For 18 films with (11-20) faces, the table gives the density of states near the Fermi level and work function, all calculated in CP2K at the LDA level. These calculations start from structures that were relaxed with r2SCAN beforehand.

```
crystal	crystal structure	film	DOS within 0.2 eV of the Fermi level (states/eV per atom)	work function (eV)
Si3C(11-20)	P3m1	5.1 Å	0.51	5.27
Cd3SeS2(11-20)	P-3m1	5.8 Å	0.42	5.24
Si4C(11-20)	R3m	5.2 Å	0.17	4.85
MoN(11-20)	WC type	10.0 Å	0.56	4.82
ScCu2IN2(11-20)	P-6m2	8.1 Å	0.72	4.77
Ti3Al2Mo(11-20)	P-3m1	8.9 Å	1.04	4.72
Si3Ge4C(11-20)	R3m	9.4 Å	0.24	4.65
Al3CuAg(11-20)	P3m1	8.4 Å	0.32	4.61
InNi3Bi(11-20)	P-6m2	8.5 Å	0.72	4.60
Si3Ge3Sn2C2(11-20)	R3m	7.5 Å	0.27	4.52
Al3Cu3Ag(11-20)	R3m	6.9 Å	0.38	4.39
ScInCu(11-20)	P6_3/mmc	4.5 Å	1.22	4.38
ZrB2(11-20)	P6/mmm	6.3 Å	0.41	4.27
ZrTiN2(11-20)	P-6m2	4.6 Å	0.73	3.65
ZrTiC2(11-20)	R-3m	6.4 Å	0.21	3.63
ScBC(11-20)	P6_3/mmc	4.4 Å	0.50	3.62
NaMoO2(11-20)	R-3m	4.2 Å	0.57	2.83
Ca2N(11-20)	R-3m	8.9 Å	0.33	2.26
```

Knowing the work function of a crystal here doesn't tell you much about its density of states near the Fermi level. The highest density of states near the Fermi level in the table belongs to ScInCu(11-20), at 1.22 states/eV per atom, and the lowest density of states near the Fermi level belongs to Si4C(11-20), at 0.17 states/eV per atom.